Calculated values of the Fermi velocity, Young's modulus, elastic constant C44 and density of states near the Fermi level are reported here for 13 crystals of two elements. All calculations were carried out in VASP at the PBEsol level.

| crystal | structure | mean Fermi velocity (×10⁵ m/s) | Young's modulus (GPa) | C44 (GPa) | DOS within 0.2 eV of the Fermi level (states/eV per atom) |
|---|---|---|---|---|---|
| IrRu2 | CdI2 type | 6.0 | 582.1 | 208.5 | 0.894 |
| Ir3Si | Cu3Au type | 3.0 | 391.6 | 187.4 | 0.931 |
| AgRu3 | I4/mmm | 3.7 | 340.4 | 170.9 | 1.278 |
| AgMo3 | Cu3Au type | 6.3 | 257.0 | 162.1 | 0.604 |
| VRh | P4/mmm | 4.5 | 285.3 | 136.0 | 1.076 |
| NbPd3 | I4/mmm | 4.6 | 253.1 | 124.5 | 0.466 |
| SnC | rock salt | 6.7 | 256.6 | 119.3 | 0.420 |
| MnCu3 | Cu3Au type | 3.1 | 144.9 | 90.9 | 0.741 |
| HfAg | P4/nmm | 4.8 | 153.6 | 85.3 | 0.521 |
| YAl | CsCl type | 5.4 | 98.0 | 71.1 | 0.355 |
| Li3Ge | Fm-3m | 7.7 | 61.5 | 46.5 | 0.323 |
| In2Ni | antifluorite | 9.8 | 105.3 | 37.0 | 0.438 |
| Al2Cd | CdI2 type | 12.2 | 45.6 | 12.4 | 0.344 |

Where the elastic constant C44 is higher, the Young's modulus is mostly higher too. An exception is found in AgMo3 and VRh: the elastic constant C44 of AgMo3 is higher (162.1 GPa against 136.0 GPa), yet its Young's modulus is lower (257.0 GPa against 285.3 GPa). The elastic constant C44 ranges from 12.4 GPa for Al2Cd to 208.5 GPa for IrRu2.